Ionisation energy, band gap and electron affinity of films with (110) faces

The table below lists the ionisation energy, band gap and electron affinity of 9 films with (110) faces, calculated with optB88-vdW in SIESTA. The crystal structures had been relaxed with PBE before these calculations.

```
crystal,crystal structure,film,ionisation energy (eV),band gap (eV),electron affinity (eV)
LiGaS2(110),I-42d,10.0 Å,6.369,2.7,3.625
SiO2(110),I-4,18.8 Å,8.296,3.9,4.410
MgHfN2(110),I-42d,8.6 Å,3.883,1.3,2.556
YNbO4(110),C2/c,14.4 Å,5.600,3.5,2.149
In2AsP(110),I-42d,4.3 Å,5.288,1.7,3.543
SiC(110),zinc blende,"4.6 Å, H-capped",5.487,2.9,2.595
ScAuGe(110),half-Heusler,4.4 Å,4.084,0.4,3.681
Ca3BN3(110),P4/mmm,10.1 Å,2.662,0.9,1.762
HgTe(110),zinc blende,11.8 Å,5.100,0.6,4.514
```

The band gap ranged from 0.4 eV for ScAuGe(110) to 3.9 eV for SiO2(110). There was a general trend in the table for the band gap to be larger when the ionisation energy was higher. The trend did not hold for ScAuGe(110) and Ca3BN3(110): ScAuGe(110) had the higher ionisation energy (4.084 eV, against 2.662 eV for Ca3BN3(110)), but its band gap, 0.4 eV, was smaller than that of Ca3BN3(110), 0.9 eV.